Worked example: the longitudinal speed of sound, bulk modulus and transverse speed of sound of crystals that contain gold

For 16 crystals that contain gold, the longitudinal speed of sound, bulk modulus and transverse speed of sound were computed with MACE-MPA-0. The program used was MACE. The table summarises the results.

```
crystal                longitudinal speed of sound (km/s)  bulk modulus (GPa)  transverse speed of sound (km/s)
AuRh3 (Cu3Au type)                                   4.83                 206                             2.533
Ni3Au (Imm2)                                         4.49                 168                             2.183
MgHf4Al6Au (C2/m)                                    5.36                 134                             3.111
CuAu7 (Fm-3m)                                        3.08                 133                             1.139
AuPd5C2 (C2)                                         3.84                 128                             1.614
ScZnAu6 (Cm)                                         3.05                 116                             1.099
Al2AgAu (P-1)                                        3.94                  91                             1.919
LaAuO2 (Pnnm)                                        3.54                  72                             1.799
La3Au3As4 (I-43d)                                    3.42                  72                             1.653
Ga2Au (antifluorite)                                 3.02                  67                             1.212
MgAlAu (half-Heusler)                                3.79                  66                             1.864
NiAuSn8 (C222)                                       2.97                  54                             1.288
In4Au (Ccce)                                         2.46                  42                             0.902
BaAuBi (P6_3/mmc)                                    2.62                  36                             1.465
TaAu3S4 (P-43m)                                      2.21                  26                             1.034
K4AgAuBi2 (C2/m)                                     2.41                  18                             1.295
```

Of the crystals in the table, MgHf4Al6Au has the highest longitudinal speed of sound, 5.36 km/s, and TaAu3S4 has the lowest, 2.21 km/s. The table suggests a connection between bulk modulus and longitudinal speed of sound. Crystals with a higher bulk modulus usually show a higher longitudinal speed of sound as well. The tendency does not hold for every pair. Compare ScZnAu6 and MgAlAu: ScZnAu6 has the higher bulk modulus (116 GPa against 66 GPa), while its longitudinal speed of sound is lower (3.05 km/s against 3.79 km/s). It is useful to divide the table into two groups. For the 3 crystals that contain aluminium, the mean longitudinal speed of sound is 4.36 km/s. For the other crystals it is 3.23 km/s.